## Table of minimum optical phonon frequency and mean nearest-neighbour distance for crystals of two elements

Calculations with LDA in SIESTA gave the minimum optical phonon frequency and mean nearest-neighbour distance of 15 crystals of two elements, which are collected in the table below.

```
crystal              min. optical phonon at Γ (cm⁻¹)  mean nearest-neighbour distance (Å)
VO2 (rutile)                                  -170.5                                1.892
GeO2 (CdI2 type)                               417.4                                1.922
NiF2 (rutile)                                   38.5                                1.944
InC (P6_3/mmc)                                  59.2                                2.202
NiSi (Pmmn)                                    191.9                                2.319
WS2 (R3m)                                      301.6                                2.392
FeNi3 (Cu3Au type)                             209.0                                2.437
PtGe (NiAs type)                                57.1                                2.573
CuW (P4/mmm)                                   158.3                                2.589
CuI (P4/nmm)                                    48.3                                2.628
HfIr2 (cubic Laves)                            -91.8                                2.718
Pd3Pt (Cu3Au type)                             144.0                                2.719
TiAl (WC type)                                 187.4                                2.814
PbSe (Cmcm)                                     34.1                                2.839
BaAu5 (P6/mmm)                                  52.9                                2.883
```

Of the crystals in the table, GeO2 had the highest minimum optical phonon frequency, at 417.4 cm⁻¹, and VO2 the lowest, at -170.5 cm⁻¹. The minimum optical phonon frequency and the mean nearest-neighbour distance did not appear to be related in any clear way for these crystals. A negative number in this table denoted an imaginary phonon frequency. Its presence indicated that the crystal was not stable in the structure considered.